**Worked example with crystals of three elements: formation energy, shear modulus and elastic constant C12**

The table below lists the formation energy, shear modulus and elastic constant C12 of 13 crystals of three elements, all calculated with PBEsol in the unnamed plane-wave code.

```
crystal	structure	formation energy (eV/atom)	shear modulus (GPa)	C12 (GPa)
Ge2Sn3C	P3m1	0.49	33.1	43
NbAl5Pt2	I4/mmm	-0.63	66.9	85
BaAlGa	P-6m2	-0.35	25.7	33
CaB3C3	R3m	0.04	26.5	115
MgCu4P2	P4_2/mnm	-0.26	48.7	78
Ge3Pb2C	P3m1	0.60	24.9	37
LiWO3	R-3c	-2.18	92.1	50
TaNbSi	P3m1	-0.05	39.2	123
BeCu3S4	P-43m	-0.43	31.2	82
LaCdGe	P6_3mc	-0.58	39.9	47
GeSnS2	R-3m	-0.36	41.2	28
Y3InN4	I4/mmm	-1.32	110.8	89
ThGaSi	I-4m2	-0.65	51.3	85
```

Among these crystals, Ge3Pb2C has the highest formation energy (0.60 eV/atom). The lowest value, -2.18 eV/atom, is found for LiWO3. One trend stands out: when the shear modulus is higher, the formation energy is in most cases lower. Looking closely, Ge2Sn3C and BaAlGa do not fit the pattern. The shear modulus is 33.1 GPa for Ge2Sn3C and 25.7 GPa for BaAlGa, while the formation energy is 0.49 eV/atom for Ge2Sn3C and -0.35 eV/atom for BaAlGa, so the formation energy of Ge2Sn3C is higher. For a further exception, take MgCu4P2 and BeCu3S4. You would expect MgCu4P2, with the higher shear modulus of 48.7 GPa against 31.2 GPa, to follow the trend. Its formation energy, however, is higher: -0.26 eV/atom for MgCu4P2 compared with -0.43 eV/atom for BeCu3S4.